# Mean nearest-neighbour distance and surface energy of films that contain thorium

This entry gives mean nearest-neighbour distance and surface energy for 15 films that contain thorium. The values come from PET-OMat-S calculations in UPET.

```
crystal        crystal structure    film  mean nearest-neighbour distance (Å)  surface energy (J/m²)
ThPdSn(110)         half-Heusler   9.5 Å                               2.8299                   1.21
ThCd2(11-20)              P6/mmm  10.0 Å                               3.0854                   0.86
ThRu2Ge2(100)             I4/mmm   4.2 Å                               2.5520                   1.57
Th3Na(111)            Cu3Au type   5.7 Å                               3.3913                   0.74
ThPd(001)                   Pnma   5.8 Å                               2.8185                   1.22
ThAu2Si2(100)             I4/mmm   4.3 Å                               2.6361                   1.09
ThBi2(100)                P4/nmm   6.8 Å                               3.2585                   0.81
Th2CoN3(100)                Immm   3.5 Å                               2.0727                   1.15
ThWB4(010)                  Cmmm  14.4 Å                               2.0497                   2.04
ThPd2Si2(100)             I4/mmm   8.4 Å                               2.5484                   1.47
ThSbTe(100)               P4/nmm  10.9 Å                               3.1906                   0.72
Th2Cu(101)                I4/mcm  11.1 Å                               2.9137                   1.05
Th3Ge2(101)               P4/mbm   3.6 Å                               2.9193                   1.43
ThNi(100)                   Pnma  20.8 Å                               2.7522                   1.39
ThN(001)               rock salt  10.2 Å                               2.4509                   0.93
```

The highest surface energy is that of ThWB4(010), at 2.04 J/m². The lowest surface energy is that of ThSbTe(100), at 0.72 J/m². The surface energy mostly runs against the mean nearest-neighbour distance. A larger mean nearest-neighbour distance tends to mean a lower surface energy. Compare Th3Ge2(101) with ThN(001). Th3Ge2(101) has the larger mean nearest-neighbour distance (2.9193 Å against 2.4509 Å), but its surface energy is higher (1.43 J/m² against 0.93 J/m²). Th2CoN3(100) and ThWB4(010) have nearly the same mean nearest-neighbour distance, 2.0727 Å and 2.0497 Å. Their surface energy differs clearly: 1.15 J/m² for Th2CoN3(100), 2.04 J/m² for ThWB4(010).